### Calculated minimum direct gap and volume per atom for crystals that contain selenium

The table below covers 9 crystals that contain selenium. The minimum direct gap and volume per atom in it were calculated with optB86b-vdW, using VASP. Unlike the other values, the mean atomic mass doesn't come from a calculation. The formula fixes it.

| crystal | structure | minimum direct gap (eV) | mean atomic mass (u) | volume per atom (Å³) |
|---|---|---|---|---|
| WSe2 | P6_3/mmc | 1.523 | 113.93 | 20.64 |
| Hf3Se2S4 | P-3m1 | 1.319 | 91.29 | 22.96 |
| MoTeSe | R3m | 1.312 | 100.84 | 22.74 |
| WMoSe4 | P-3m1 | 1.283 | 99.28 | 20.55 |
| K2PdSe2 | Immm | 1.262 | 68.51 | 26.74 |
| InSe | C2/m | 0.997 | 96.90 | 26.43 |
| SnSe | Pnma | 0.650 | 98.84 | 26.97 |
| Mg2Hg3SeS4 | R3m | 0.332 | 85.76 | 25.54 |
| Ga4Te2SeS | P3m1 | 0.294 | 80.64 | 26.71 |

For minimum direct gap, the two ends are WSe2 at 1.523 eV and Ga4Te2SeS at 0.294 eV. If you sort by volume per atom, the minimum direct gap mostly goes down, so a larger volume per atom tends to come with a smaller minimum direct gap.

Not every crystal fits, though. K2PdSe2 has a volume per atom of 26.74 Å³ against 25.54 Å³ for Mg2Hg3SeS4, but its minimum direct gap, at 1.262 eV, is larger than the 0.332 eV of Mg2Hg3SeS4. There is another exception in Hf3Se2S4 and WMoSe4. Of the two, Hf3Se2S4 has the larger volume per atom, 22.96 Å³ against 20.55 Å³, yet its minimum direct gap is larger than that of WMoSe4: 1.319 eV compared with 1.283 eV. Averaged over the 3 crystals that contain sulfur, the minimum direct gap is 0.648 eV, while the others come to 1.171 eV. So two crystals can match in volume per atom and still differ in minimum direct gap: K2PdSe2 and Ga4Te2SeS have 26.74 Å³ and 26.71 Å³, but 1.262 eV and 0.294 eV.